Results for crystals that contain sodium: band gaps

For this sheet I ran sX-LDA calculations in VASP on 6 crystals that contain sodium. The table gives the resulting band gaps. The structures used here had already been relaxed with r2SCAN. The mean atomic mass is not a result of my calculations. It follows directly from the formula.

```
crystal,structure,mean atomic mass (u),band gap (eV)
Na3TaSe3S,R3m,64.86,3.2
Na2LiTaSe3S,Cm,62.86,3.2
NaLi2TaSe3S,Cm,60.85,3.1
NaNbO3,P4mm,32.78,3.0
NaLi2LaP2,P-3m1,39.62,0.8
NaLi2LaSb2,P-3m1,69.88,0.3
```

Of the crystals in the table, 3 contain sulfur. Their mean band gap is 3.2 eV, against 1.4 eV for the remaining ones. The band gap and the mean atomic mass do not appear to be related in any clear way here.

Calculations of this kind do not show whether all of these crystals can be made, and some exist only on paper.